Calculated volume per atom, elastic constant C11 and elastic constant C13 of crystals that contain tantalum

Calculated values of volume per atom, elastic constant C11 and elastic constant C13 are given for 10 crystals that contain tantalum. All calculations were carried out in the unnamed plane-wave code at the r2SCAN level.

| crystal | structure | volume per atom (Å³) | C11 (GPa) | C13 (GPa) |
|---|---|---|---|---|
| Ta2V2Si4As3P | I4mm | 14.94 | 357.7 | 79 |
| Ti2TaAl5 | P4/mmm | 15.92 | 203.7 | 69 |
| Ta2NbP3 | P-3m1 | 16.13 | 305.9 | 142 |
| Ta4NbP5 | P-6m2 | 15.84 | 297.6 | 155 |
| Rb2KTa2NbO9 | P3m1 | 13.19 | 249.2 | 56 |
| TaMoN | R3m | 12.65 | 385.5 | 237 |
| TiTaW2 | P4mm | 16.52 | 333.5 | 161 |
| KNaTa2O6 | P4/mmm | 12.49 | 469.7 | 80 |
| Ta3Al5 | P4/mmm | 16.15 | 213.6 | 96 |
| TaN | NiAs type | 10.59 | 686.3 | 173 |

Of all entries, TiTaW2 has the largest volume per atom, at 16.52 Å³, and TaN the smallest, at 10.59 Å³. The elastic constant C11 and the volume per atom largely run in opposite directions: the larger the volume per atom, the lower the elastic constant C11 in most cases. One deviation is found for TiTaW2 and Ti2TaAl5. The volume per atom is 16.52 Å³ for TiTaW2 and 15.92 Å³ for Ti2TaAl5, while the elastic constant C11 is 333.5 GPa and 203.7 GPa, so the elastic constant C11 of TiTaW2 is higher despite its larger volume per atom. An additional exception is observed when Ta2NbP3 is compared with Rb2KTa2NbO9. The volume per atom of Ta2NbP3 is larger (16.13 Å³ against 13.19 Å³), whereas its elastic constant C11 (305.9 GPa) is higher than that of Rb2KTa2NbO9 (249.2 GPa).